## Crystals of space group Pmmm that contain chlorine: density of states near the Fermi level, volume per atom and band gap

This table contains calculated values of the density of states near the Fermi level, volume per atom and band gap for 8 crystals of space group Pmmm that contain chlorine. The calculations were made with PBEsol in VASP.

```
crystal,DOS within 0.2 eV of the Fermi level (states/eV per atom),volume per atom (Å³),band gap (eV)
Y2PCl2F,0.21,24.377,0.000
Cr2NClF2,0.41,12.121,0.000
Mn2NClF2,0.53,12.298,0.000
Sn2NClF4,0.60,20.190,0.000
Y2PBrCl2,0.26,26.891,0.000
Fe2NClF2,0.83,11.667,0.000
Y2PICl2,0.23,28.261,0.000
Ti2NClF2,0.42,13.234,0.000
```

Where the density of states near the Fermi level is higher, the volume per atom is usually smaller. Sn2NClF4 does not follow this tendency. Compared with Cr2NClF2, it has the higher density of states near the Fermi level (0.60 states/eV per atom against 0.41 states/eV per atom), but the larger volume per atom (20.190 Å³ against 12.121 Å³). The mean volume per atom is 26.510 Å³ for the 3 crystals that contain phosphorus and 13.902 Å³ for all others in the table.